Formation energy, volume per atom and density for a set of crystals that contain aluminium

All formation energy, volume per atom and density values in the following table come from SevenNet-l3i5 calculations in SevenNet 0.13.0. The table covers 15 crystals that contain aluminium.

```
crystal     structure  formation energy (eV/atom)  volume per atom (Å³)  density (g/cm³)
Al2O3             R-3                     -2.9528                   9.2              3.7
La3AlGa2O9      P-3m1                     -2.8496                  11.7              6.9
YAl2InO6          R32                     -2.7281                  10.4              5.7
NaAlSiO4         P6_3                     -2.7248                  14.4              2.3
AlGaCu2O4        P2/m                     -1.7002                  10.8              5.6
Al2Ru            Fddd                     -0.7381                  14.1              6.1
Al6As5P          P31m                     -0.5210                  23.0              3.4
AlGa2InAs4         Cm                     -0.3518                  25.2              4.8
AlWSe4           Cmmm                     -0.3135                  23.3              6.3
TaAl2          P6/mmm                     -0.2806                  16.1              8.1
TiAl4W           Amm2                     -0.2730                  15.4              6.1
TiAlWMo         F-43m                     -0.2335                  15.7              9.4
CaLiAlAg        F-43m                     -0.2179                  20.1              3.8
V3Al            Pm-3n                     -0.1358                  13.9              5.4
AlTlH4         I4/mcm                      0.1249                  12.7              5.1
```

Among these crystals, knowing the formation energy tells me little about the density. Compare YAl2InO6 and NaAlSiO4: almost equal in formation energy, at -2.7281 eV/atom and -2.7248 eV/atom, yet far apart in density, at 5.7 g/cm³ and 2.3 g/cm³.